Formation energies in crystals of three elements, calculated values

For 8 crystals of three elements, the table gives the formation energies as calculated with PBEsol using GPAW. The mean atomic mass is derived from the formula alone.

| crystal | structure | mean atomic mass (u) | formation energy (eV/atom) |
|---|---|---|---|
| FePCl | Pmn2_1 | 40.76 | -0.5035 |
| MgCu2Te3 | P3m1 | 89.03 | -0.2102 |
| Mg3Pt3As4 | P-43m | 95.78 | -0.2875 |
| Ti3Al11W2 | P4mm | 50.51 | -0.2837 |
| SiC5N8 | R-3m | 14.30 | 0.8552 |
| Ta3CN2 | Cm | 97.15 | -0.9945 |
| BaLi10La | Pmmm | 28.80 | 0.1174 |
| HfAlN | Pmn2_1 | 73.16 | -0.8057 |

As a rule, the formation energy is lower where the mean atomic mass is higher, with some exceptions. Compared with FePCl, MgCu2Te3 has the higher mean atomic mass (89.03 u against 40.76 u) and still the higher formation energy (-0.2102 eV/atom against -0.5035 eV/atom). SiC5N8 has the highest formation energy in the table (0.8552 eV/atom). The lowest belongs to Ta3CN2 (-0.9945 eV/atom).